### Calculated density of states near the Fermi level and outward shift of the neighbours of niobium vacancies

For 16 niobium vacancies, the table gives the density of states near the Fermi level and outward shift of the neighbours as we calculate them with r2SCAN, using the unnamed plane-wave code.

```
crystal   crystal structure                                              defect  DOS within 0.4 eV of the Fermi level (states/eV per atom)  mean outward shift of neighbours (Å)
TiNb                   Cmmm                        Nb vacancy, cell of 31 atoms                                                        1.5                                -0.201
Nb                      bcc                        Nb vacancy, cell of 31 atoms                                                        1.2                                -0.158
Ta6Nb                   R-3                        Nb vacancy, cell of 34 atoms                                                        1.2                                -0.136
Nb7Ru                I4/mmm          Nb vacancy (site 1 of 3), cell of 31 atoms                                                        0.9                                -0.054
Nb2AsC             P6_3/mmc                        Nb vacancy, cell of 31 atoms                                                        0.3                                -0.011
Nb6BiSb                Pm-3                        Nb vacancy, cell of 31 atoms                                                        0.6                                 0.007
Ta2NbC3               P-3m1                        Nb vacancy, cell of 23 atoms                                                        0.3                                 0.037
Ta3Nb2C5               R-3m                        Nb vacancy, cell of 39 atoms                                                        0.3                                 0.038
TaNbC2                 R-3m                        Nb vacancy, cell of 27 atoms                                                        0.3                                 0.038
NbC               rock salt                        Nb vacancy, cell of 53 atoms                                                        0.3                                 0.039
NbAlCo2             Heusler                        Nb vacancy, cell of 31 atoms                                                        0.5                                 0.053
Nb2CrWN2               P4mm          Nb vacancy (site 2 of 2), cell of 23 atoms                                                        0.4                                 0.061
Ta2Nb3N5              P-6m2          Nb vacancy (site 2 of 2), cell of 39 atoms                                                        0.2                                 0.074
TaNb4N5               P-6m2          Nb vacancy (site 1 of 2), cell of 39 atoms                                                        0.2                                 0.077
NbN                 WC type                        Nb vacancy, cell of 35 atoms                                                        0.2                                 0.112
Nb2CN                  Pmm2  Nb vacancy (next to 4 C and 2 N), cell of 31 atoms                                                        0.4                                 0.161
```

The density of states near the Fermi level tends to fall as the outward shift of the neighbours rises: where the outward shift of the neighbours is larger, the density of states near the Fermi level is mostly lower. The Nb vacancy in NbAlCo2 and the Nb vacancy in Nb2AsC go against this tendency: the Nb vacancy in NbAlCo2 has the larger outward shift of the neighbours (0.053 Å against -0.011 Å), yet its density of states near the Fermi level is higher, 0.5 states/eV per atom against 0.3 states/eV per atom. We split the table into the 5 crystals that contain nitrogen and the others. The mean outward shift of the neighbours is 0.097 Å for the first group and -0.032 Å for the second.